**Crystals of space group P-6 that contain phosphorus: density and lattice parameter a**

Table entries give the density and lattice parameter a for 8 crystals of space group P-6 that contain phosphorus. These values come from PBE calculations carried out in CP2K 2026.2.

| crystal | density (g/cm³) | a (Å) |
|---|---|---|
| TaNbP2 | 7.66 | 6.196 |
| TaVMoP3 | 7.97 | 5.609 |
| TaNbMoP3 | 8.27 | 5.724 |
| Ta2NbP3 | 8.42 | 6.203 |
| TaWMoP3 | 10.21 | 5.676 |
| Hf3Ru3BiP2 | 12.09 | 6.747 |
| Hf3Ru3BiAsP | 12.20 | 6.782 |
| ScIr6AsP3 | 13.56 | 7.082 |

- The lattice parameter a ranges from 5.609 Å for TaVMoP3 to 7.082 Å for ScIr6AsP3.
- Where the density is higher, the lattice parameter a is mostly larger too.
- The tendency does not hold for TaWMoP3 and TaNbP2. Of the two, TaWMoP3 has the higher density, at 10.21 g/cm³ compared with 7.66 g/cm³. Its lattice parameter a, however, is smaller: 5.676 Å compared with 6.196 Å.
- The 5 crystals that contain tantalum have a mean lattice parameter a of 5.882 Å. For the others, the mean is 6.870 Å.